**Computed substitution energy and distance to the site's neighbours of gallium-doped crystals**

We calculated substitution energy and distance to the site's neighbours for 12 gallium-doped crystals. The method was SevenNet-0, and the program was SevenNet.

```
crystal,crystal structure,defect,substitution energy (eV),mean distance to neighbours (Å)
Si5GeC4,Cm,"Ga-doped, cell of 30 atoms",0.675,2.0041
Si3N4,I-43d,"Ga-doped, cell of 28 atoms",2.642,1.9208
CdO,rock salt,"Ga-doped, cell of 32 atoms",-1.092,2.0914
InAs,wurtzite,"Ga-doped, cell of 36 atoms",-0.190,2.5282
Cr2AlB2,Cmmm,"Ga-doped, +1% biaxial strain in the (100) plane, cell of 25 atoms",0.601,2.2945
MgZn2O3,P3m1,"Ga-doped, cell of 24 atoms",-0.011,1.9227
TiTaAl6,P4/mmm,"Ga-doped, cell of 32 atoms",0.176,2.8505
Ta5Si3,I4/mcm,"Ga-doped, cell of 32 atoms",0.768,2.7962
AlPd,P2_13,"Ga-doped, cell of 32 atoms",0.516,2.6493
InF3,R-3c,"Ga-doped, cell of 32 atoms",-0.273,1.9344
PdPtSi2,Pmc2_1,"Ga-doped, cell of 32 atoms",1.425,2.7383
V6FeNi,Pm-3,"Ga-doped, cell of 32 atoms",0.191,2.6693
```

In these data, the distance to the site's neighbours does not follow the substitution energy in any clear way. The highest substitution energy belongs to Ga-doped Si3N4. The lowest belongs to Ga-doped CdO. For the 4 crystals that contain silicon, the mean substitution energy is 1.377 eV. For the rest it is -0.010 eV. All defects are treated as neutral. The energies refer to exchange of atoms with the pure elements.